MACE 0.3.16 was used to calculate change in volume per atom and distance to the site's neighbours at the MACE-MPA-0+D3(BJ) level for 10 point defects in crystals that contain hafnium, and the table reports the values obtained.

\begin{tabular}{lrrrr}
\hline
crystal & crystal structure & defect & change in volume (\%) & mean distance to neighbours (Å) \\
\hline
Zr3HfO8 & P-4m2 & 12.5\% N & 1.7 & 2.1549 \\
HfSnSe4 & P-3m1 & S-doped, cell of 24 atoms & -1.0 & 2.5429 \\
HfSe2 & CdI2 type & 25\% Br, −0.75\% biaxial strain in the (0001) plane & 3.6 & 2.7645 \\
Ba2ZrHfO6 & P4/mmm & 16.7\% N & 1.0 & 2.1246 \\
BaSrZrHfO6 & P4/mmm & Sb-doped, cell of 40 atoms & -1.1 & 2.0200 \\
Sr2Hf7O16 & R-3 & Sc-doped, cell of 25 atoms & 0.5 & 2.1319 \\
Sr2HfTiO6 & I4/m & 16.7\% N & 1.7 & 2.0165 \\
HfTiPb2O6 & I4mm & Cu-doped, cell of 40 atoms & 0.0 & 2.4452 \\
ZrHf3Se8 & P2/m & V-doped, cell of 24 atoms & -2.7 & 2.5537 \\
ZrHfSnSe6 & P3m1 & In-doped, cell of 36 atoms & 0.9 & 2.7682 \\
\hline
\end{tabular}

Change in volume per atom ranges from -2.7 % for V-doped ZrHf3Se8 to 3.6 % for HfSe2 with 25% Br. Sorting the entries by change in volume per atom does not produce any recognizable order in distance to the site's neighbours.